Below are formation energy, density and volume per atom for 8 crystals of space group Pm. All numbers come from PBE calculations run in the unnamed code.

| crystal | formation energy (eV/atom) | density (g/cm³) | volume per atom (Å³) |
|---|---|---|---|
| AlGa2As2N | -0.255 | 4.9 | 18.799 |
| ZrSn2N4 | -0.221 | 5.3 | 17.238 |
| Ga5In3Sb8 | -0.128 | 5.3 | 32.440 |
| Zr3TiAl3Sn | -0.407 | 5.6 | 19.350 |
| Ti3Co2NiSiGe2 | -0.667 | 6.7 | 13.609 |
| Ni3PtSi4 | -0.542 | 7.7 | 13.038 |
| Al3Ga3Ni2Pt2 | -0.640 | 8.6 | 15.345 |
| NiPt3Si2Ge2 | -0.540 | 11.4 | 15.378 |

Between AlGa2As2N (4.9 g/cm³) and NiPt3Si2Ge2 (11.4 g/cm³) lies the whole spread of density in this table. Crystals with a higher formation energy mostly have a lower density, though not in every case. NiPt3Si2Ge2 and Ti3Co2NiSiGe2 go against this: NiPt3Si2Ge2 has the higher formation energy (-0.540 eV/atom against -0.667 eV/atom), yet its density is higher, 11.4 g/cm³ against 6.7 g/cm³.